Films with (110) faces: maximum atomic spin moment and work function

For 7 films with (110) faces, the maximum atomic spin moment and work function were calculated with AM05, using SIESTA, and the results are collected in the following table. The geometries were not optimised in this step, having previously been relaxed with PBE.

```
crystal        crystal structure   film  max. spin moment of an atom (μB)  work function (eV)
Fe5Ni4Pt(110)               Pmmm  8.4 Å                             2.966                 4.8
Fe2CoNi(110)              P4/mmm  6.2 Å                             2.930                 4.5
Fe2NiRu(110)              P4/mmm  4.2 Å                             2.995                 4.5
FeNi2(110)                I4/mmm  3.6 Å                             2.995                 4.5
FePd(110)                 P4/mmm  9.6 Å                             3.195                 4.4
MnGa(110)                 P4/mmm  7.7 Å                             3.143                 4.3
Mn3Zn2Al(110)             P4/mmm  7.8 Å                             3.703                 3.9
```

Within this set, the largest maximum atomic spin moment belongs to Mn3Zn2Al(110) (3.703 μB), while the smallest maximum atomic spin moment is found for Fe2CoNi(110) (2.930 μB). The work function and the maximum atomic spin moment move in opposite directions in most cases, though not in every pair of crystals. Fe5Ni4Pt(110) departs from this trend. Its work function is larger than that of Fe2CoNi(110) (4.8 eV against 4.5 eV), yet its maximum atomic spin moment is larger (2.966 μB against 2.930 μB).